Summary of volume per atom, maximum atomic spin moment and density of states near the Fermi level for crystals of space group I4/mmm

Calculated values of volume per atom, maximum atomic spin moment and density of states near the Fermi level are given below for 7 crystals of space group I4/mmm. All calculations used HSE06 and were run in the unnamed code.

| crystal | volume per atom (Å³) | max. spin moment of an atom (μB) | DOS within 0.2 eV of the Fermi level (states/eV per atom) |
|---|---|---|---|
| Al2Ni5Pt | 11.88 | 0.646 | 0.176 |
| LiNi8 | 11.05 | 0.835 | 0.343 |
| Sc2Zn4FeGe2 | 17.39 | 2.916 | 0.315 |
| Fe2NiPt5 | 14.33 | 3.806 | 0.336 |
| Fe2PdPt5 | 14.68 | 3.845 | 0.392 |
| MnCo5Ni2 | 11.79 | 3.848 | 0.263 |
| MnCo5Pt2 | 13.30 | 4.078 | 0.235 |

No clear trend links volume per atom with maximum atomic spin moment across these crystals.